Exercise: formation energy and minimum optical phonon frequency for a set of crystals of space group P2/m

Consider the following 9 crystals of space group P2/m. Their formation energy and minimum optical phonon frequency were calculated using VASP at the PBE level, and the results are given in the table.

| crystal | formation energy (eV/atom) | min. optical phonon at Γ (cm⁻¹) |
|---|---|---|
| LaScF6 | −3.889 | −221 |
| Sc5InN6 | −1.521 | 121 |
| YSc2InN4 | −1.267 | 109 |
| ZnGaS2Cl | −0.523 | −119 |
| AlCu2Pt | −0.421 | 64 |
| CrFeB8 | −0.246 | 263 |
| TaW3 | −0.076 | 143 |
| TiTaMo2 | −0.076 | 134 |
| ZrW2Mo | 0.076 | 131 |

The highest formation energy in the table belongs to ZrW2Mo, at 0.076 eV/atom, and the lowest to LaScF6, at −3.889 eV/atom. Crystals with a higher formation energy tend, on the whole, to have a higher minimum optical phonon frequency as well. Compare ZrW2Mo with CrFeB8: ZrW2Mo has the higher formation energy, 0.076 eV/atom as against −0.246 eV/atom, and yet its minimum optical phonon frequency (131 cm⁻¹) is lower than that of CrFeB8 (263 cm⁻¹). Of the crystals listed, 3 contain scandium. Their mean formation energy is −2.226 eV/atom, against −0.211 eV/atom for the others. Negative entries in the table of phonon frequencies are to be read as imaginary frequencies, and their presence shows that the structure, as given, is not stable.